This table gives the minimum direct gaps of 11 crystals of space group Imm2. The figures were calculated, using PBE+D3(BJ) within VASP 6.6.1. Before these calculations, the structures were relaxed using PBEsol, which is not the method used for the values here. The mean atomic mass in the table is not a calculated result. It follows directly from the chemical formula.

\begin{tabular}{lrr}
\hline
crystal & mean atomic mass (u) & minimum direct gap (eV) \\
\hline
AlIn2As3 & 80 & 0.4 \\
AlGa2SbAs2 & 73 & 0.4 \\
Al2GaSb2As & 74 & 0.6 \\
Al2InSbAs2 & 73 & 0.7 \\
Sn2SeS3 & 69 & 0.7 \\
ZnCd4Se3S2 & 82 & 0.8 \\
GaIn2P3 & 65 & 0.9 \\
Al3GaInAs5 & 64 & 1.0 \\
ZnCd2SeS2 & 72 & 1.2 \\
Al2GaAs3 & 58 & 1.4 \\
Al2BSbAs2 & 56 & 1.4 \\
\hline
\end{tabular}

There is a tendency, rather than a strict rule, for a larger minimum direct gap to accompany a lower mean atomic mass. The trend does not hold for ZnCd4Se3S2 and AlGa2SbAs2. Although the minimum direct gap of ZnCd4Se3S2 is larger (0.8 eV against 0.4 eV), its mean atomic mass of 82 u is higher than the 73 u of AlGa2SbAs2.